Data on crystals with the rock-salt structure that contain phosphorus: elastic constant C11, lattice parameter a and elastic constant C44

Listed here are 6 crystals with the rock-salt structure that contain phosphorus with their elastic constant C11, lattice parameter a and elastic constant C44. All values were calculated with PET-OMat-S in UPET.

```
crystal  C11 (GPa)  a (Å)  C44 (GPa)
AlP         198.14  5.063       42.3
HfP         342.74  5.236       43.7
ScP         207.30  5.321       45.7
SnP         148.66  5.598       30.8
YP          192.72  5.672       43.1
LaP         154.89  6.052       29.3
```

- Where the elastic constant C11 is higher, the elastic constant C44 is in most cases higher too.
- For AlP and YP, the tendency is reversed. Although AlP has the higher elastic constant C11 (198.14 GPa against 192.72 GPa), its elastic constant C44 of 42.3 GPa is lower than that of YP, 43.1 GPa.
- Replacing one element by the next heavier member of its group lowers the elastic constant C11 each time: ScP 207.30 GPa, YP 192.72 GPa, LaP 154.89 GPa.